For 18 films with (001) faces that contain molybdenum, density of states near the Fermi level and work function were calculated with GPAW at the PBEsol level, and the results are collected below.

```
crystal	crystal structure	film	DOS within 0.2 eV of the Fermi level (states/eV per atom)	work function (eV)
Mo2C(001)	Pbcn	10.4 Å	0.73	3.7
ZrHf2MoPb2(001)	Immm	22.7 Å	0.54	4.1
W2Mo3(001)	C2/m	8.1 Å	0.92	4.2
Ta2W4Mo3(001)	–	14 Å, Ta at the surface	0.93	4.2
MoGe(001)	P2_13	9.9 Å	0.70	4.3
HfMoSi(001)	Pnma	12.2 Å	0.53	4.3
MoB(001)	Cmcm	6.1 Å	0.67	4.4
TaNbMoSi6(001)	–	13 Å, Mo at the surface	0.48	4.5
MoSi2(001)	I4/mmm	15.7 Å	0.26	4.5
Ta2Nb2Mo2C3(001)	C2/m	14.0 Å	0.53	4.5
TaWMo(001)	–	14 Å, Mo at the surface	0.62	4.6
Ag2Mo3(001)	–	8 Å, Ag at the surface	0.97	4.6
MoAs(001)	Pnma	6.4 Å	1.00	4.7
WMo2(001)	Cmcm	8.9 Å	0.91	4.8
TiMoSi4(001)	P2/c	11.8 Å	0.47	4.8
Ni4Mo(001)	I4/m	3.5 Å	1.35	5.0
CoNiMoB4(001)	–	12 Å, Ni at the surface	0.27	5.1
Ni2Mo(001)	Immm	11.4 Å	1.05	5.2
```

As far as this table goes, knowing the work function says little about the density of states near the Fermi level. The 3 crystals that contain nickel have a mean work function of 5.1 eV, and the others one of 4.4 eV. Among these crystals, Ni2Mo(001) has the largest work function (5.2 eV) and Mo2C(001) the smallest (3.7 eV).